The table below lists the band gap and density of 15 crystals that contain barium, all calculated with r2SCAN in VASP.

| crystal | structure | band gap (eV) | density (g/cm³) |
|---|---|---|---|
| BaF2 | fluorite | 7.278 | 4.83 |
| Ba3SrTa2O9 | P-3m1 | 3.940 | 7.14 |
| BaSrTiSnO6 | F-43m | 3.493 | 6.18 |
| BaSrScNbO6 | R3 | 3.370 | 5.59 |
| Ba3Nb2PbO9 | P6_3/mmc | 3.067 | 6.25 |
| BaSrO4 | Pmmn | 2.959 | 5.23 |
| Ba2ZnMoO6 | Fm-3m | 2.578 | 6.61 |
| BaH2 | P6_3/mmc | 2.293 | 4.54 |
| BaTiO3 | P6_3/mmc | 2.103 | 5.27 |
| BaSrGe6 | Fm-3m | 0.000 | 5.84 |
| Ba3HfNb2O9 | P4/mmm | 0.000 | 7.28 |
| BaAg5 | P6/mmm | 0.000 | 8.24 |
| Ba3Al3Si2Ge | R32 | 0.000 | 4.10 |
| Ba2LaTlCu2O7 | Pmm2 | 0.000 | 7.33 |
| BaSrSn2Se6 | Imm2 | 0.000 | 5.35 |

The density does not follow the band gap in any obvious way across this set of crystals. Looking down the density column, the largest value belongs to BaAg5 (8.24 g/cm³) and the smallest to Ba3Al3Si2Ge (4.10 g/cm³).